### The surface energy, density of states near the Fermi level and work function of films with (101) faces

For 6 films with (101) faces, we calculated the surface energy, density of states near the Fermi level and work function with PBEsol, using the unnamed code. The results are collected in the table below.

| crystal | crystal structure | film | surface energy (J/m²) | DOS within 0.2 eV of the Fermi level (states/eV per atom) | work function (eV) |
|---|---|---|---|---|---|
| Zr2Rh(101) | I4/mcm | 6.3 Å | 1.964 | 1.41 | 3.93 |
| Th2Al(101) | I4/mcm | 11.2 Å | 1.418 | 1.28 | 3.31 |
| Ti2Pd(101) | I4/mmm | 14.7 Å | 2.237 | 0.92 | 3.35 |
| Ta3WMo2(101) | P4/mmm | 9.1 Å | 3.468 | 0.85 | 3.93 |
| Fe2B(101) | I4/mcm | 6.4 Å | 3.179 | 0.84 | 4.43 |
| VO2(101) | P4_2/mnm | 7.2 Å | 1.093 | 0.32 | 4.83 |

On the whole, the work function falls as the density of states near the Fermi level rises. Zr2Rh(101) and Ti2Pd(101) run against this pattern. Zr2Rh(101) has the higher density of states near the Fermi level (1.41 states/eV per atom vs. 0.92 states/eV per atom), and still its work function, 3.93 eV, is larger than the 3.35 eV found for Ti2Pd(101). VO2(101) has the largest work function in the table, at 4.83 eV, and Th2Al(101) has the smallest work function, at 3.31 eV.